Consider the following 16 crystals of three elements. Their minimum direct gaps were calculated using VASP at the LDA level, and the results are given in the table. The crystal structures were relaxed beforehand, with PBE+D3(BJ). The mean atomic mass is not a calculated result. It follows directly from the formula.

```json
[
  {"crystal": "GaInS2", "structure": "P-3m1", "minimum direct gap (eV)": 0.797, "mean atomic mass (u)": 62},
  {"crystal": "Ge2AsP", "structure": "Cm", "minimum direct gap (eV)": 0.272, "mean atomic mass (u)": 63},
  {"crystal": "W4Se3S5", "structure": "Cm", "minimum direct gap (eV)": 1.040, "mean atomic mass (u)": 94},
  {"crystal": "Mo2SeS3", "structure": "Pmn2_1", "minimum direct gap (eV)": 1.158, "mean atomic mass (u)": 61},
  {"crystal": "GaAgCl4", "structure": "C2/m", "minimum direct gap (eV)": 1.821, "mean atomic mass (u)": 53},
  {"crystal": "GaAuCl4", "structure": "C2/m", "minimum direct gap (eV)": 1.139, "mean atomic mass (u)": 68},
  {"crystal": "GaCuCl4", "structure": "C2/m", "minimum direct gap (eV)": 0.692, "mean atomic mass (u)": 46},
  {"crystal": "GaIn3Se4", "structure": "Cm", "minimum direct gap (eV)": 0.161, "mean atomic mass (u)": 91},
  {"crystal": "MnReS4", "structure": "P-1", "minimum direct gap (eV)": 0.656, "mean atomic mass (u)": 62},
  {"crystal": "MoTeSe", "structure": "P3m1", "minimum direct gap (eV)": 0.754, "mean atomic mass (u)": 101},
  {"crystal": "WSeS", "structure": "C2/m", "minimum direct gap (eV)": 1.358, "mean atomic mass (u)": 98},
  {"crystal": "WSeS", "structure": "P-3m1", "minimum direct gap (eV)": 1.211, "mean atomic mass (u)": 98},
  {"crystal": "WMoTe4", "structure": "Cm", "minimum direct gap (eV)": 0.957, "mean atomic mass (u)": 132},
  {"crystal": "ZrHfS4", "structure": "C2/m", "minimum direct gap (eV)": 0.602, "mean atomic mass (u)": 66},
  {"crystal": "W2SeS3", "structure": "Pm", "minimum direct gap (eV)": 1.503, "mean atomic mass (u)": 90},
  {"crystal": "WMoS4", "structure": "Cm", "minimum direct gap (eV)": 1.554, "mean atomic mass (u)": 68}
]
```

- In this table, knowing the mean atomic mass of a crystal tells you little about its minimum direct gap. The two are not clearly linked.
- For GaAgCl4 the minimum direct gap is 1.821 eV. No crystal in the table goes above that. For GaIn3Se4 it is 0.161 eV, and none goes below.
- Here is a series: GaCuCl4 0.692 eV, GaAgCl4 1.821 eV, GaAuCl4 1.139 eV. Going down the group, the minimum direct gap goes up at some steps and down at others.